Point defects in crystals that contain gallium: maximum atomic spin moment and gap between filled and empty levels

We calculated maximum atomic spin moment and gap between filled and empty levels for 8 point defects in crystals that contain gallium with PBE+D3(BJ), running SIESTA. The values follow. Relaxation of the structures was done earlier, with PBE.

| crystal | crystal structure | defect | max. spin moment of an atom (μB) | gap between filled and empty levels (eV) |
|---|---|---|---|---|
| AlGa3O6 | Cm | Ga vacancy (site 1 of 3), cell of 29 atoms | 0.49 | 0.00 |
| Al4GaN5 | C2/m | N interstitial, cell of 31 atoms | 0.28 | 0.02 |
| AlGaInN3 | P3m1 | N interstitial, cell of 37 atoms | 0.52 | 0.43 |
| GaP | zinc blende | H interstitial, cell of 33 atoms | 0.23 | 0.00 |
| Al2Ga3InN6 | P3m1 | Ga vacancy (site 2 of 3), cell of 35 atoms | 0.72 | 0.03 |
| AlGaIn2N4 | Pm | Ga vacancy, cell of 31 atoms | 0.58 | 0.07 |
| AlGaO3 | Cm | N-doped, cell of 30 atoms | 0.80 | 1.52 |
| GaAlN2 | Cm | N vacancy (site 5 of 6), cell of 35 atoms | 0.22 | 0.00 |

Crystals with a larger gap between filled and empty levels mostly have a larger maximum atomic spin moment as well. An exception is the N interstitial in AlGaInN3. Its gap between filled and empty levels, 0.43 eV, is larger than that of the Ga vacancy in Al2Ga3InN6, 0.03 eV, but its maximum atomic spin moment, 0.52 μB, is smaller than the 0.72 μB of the Ga vacancy in Al2Ga3InN6.